For each of 8 sheets that contain cobalt, the table gives net spin moment per atom, density of states near the Fermi level and energy above the bulk. The values come from calculations with rev-vdW-DF2, carried out in VASP.

```
crystal	form	net moment per atom (μB)	DOS within 0.2 eV of the Fermi level (states/eV per atom)	energy above the bulk (J/m²)
CoH2O2	3 layers	0.600	0.9	0.547
CoSnCl6	single layer	0.375	0.8	0.200
CoNiI4	single layer	0.485	0.6	0.269
CoSb2Te4	2 layers	0.153	0.5	0.397
CoBi2Se4	2 layers	0.143	0.4	0.329
CoMoSe2S2	single layer	0.154	0.6	0.437
CoO2	3 layers	0.264	0.9	0.381
CoI2	single layer	0.333	0.9	0.292
```

Across the table, the net spin moment per atom ranges from 0.143 μB for CoBi2Se4 to 0.600 μB for CoH2O2. Crystals with a higher density of states near the Fermi level tend to have a larger net spin moment per atom. The tendency does not hold in every case. Compare CoO2 and CoNiI4: the former has the higher density of states near the Fermi level (0.9 states/eV per atom against 0.6 states/eV per atom), but its net spin moment per atom is smaller (0.264 μB against 0.485 μB).